### Computed values of maximum gap near the Fermi level and distance to the site's neighbours in point defects in crystals that contain phosphorus

The table lists maximum gap near the Fermi level and distance to the site's neighbours for 6 point defects in crystals that contain phosphorus. All values were calculated with HSE06 in the unnamed code.

```
crystal  crystal structure                      defect  max. gap near the Fermi level (eV)  mean distance to neighbours (Å)
Ga3B4P7              I-4m2                    12.5% Sn                                0.71                            2.454
CdGeP2               I-42d  Nb-doped, cell of 32 atoms                                0.84                            2.408
Mg2PN3              Cmc2_1                    6.25% Sb                                1.46                            2.401
ZnSnP2               I-42d  Ti-doped, cell of 40 atoms                                1.64                            2.396
CdSnP2               I-42d  Ga-doped, cell of 40 atoms                                1.20                            2.385
ZnAlPS                 R3m   B-doped, cell of 64 atoms                                2.77                            2.027
```

- The largest distance to the site's neighbours in the table is that of Ga3B4P7 with 12.5% Sn, 2.454 Å. The smallest is that of B-doped ZnAlPS, 2.027 Å.
- In this table, a larger distance to the site's neighbours tends to go with a smaller maximum gap near the Fermi level. The tendency has exceptions.
- Compare Mg2PN3 with 6.25% Sb with Ga-doped CdSnP2. The distance to the site's neighbours is 2.401 Å for Mg2PN3 with 6.25% Sb and 2.385 Å for Ga-doped CdSnP2, so it is larger for Mg2PN3 with 6.25% Sb. The maximum gap near the Fermi level is 1.46 eV for Mg2PN3 with 6.25% Sb and 1.20 eV for Ga-doped CdSnP2, which is larger for Mg2PN3 with 6.25% Sb.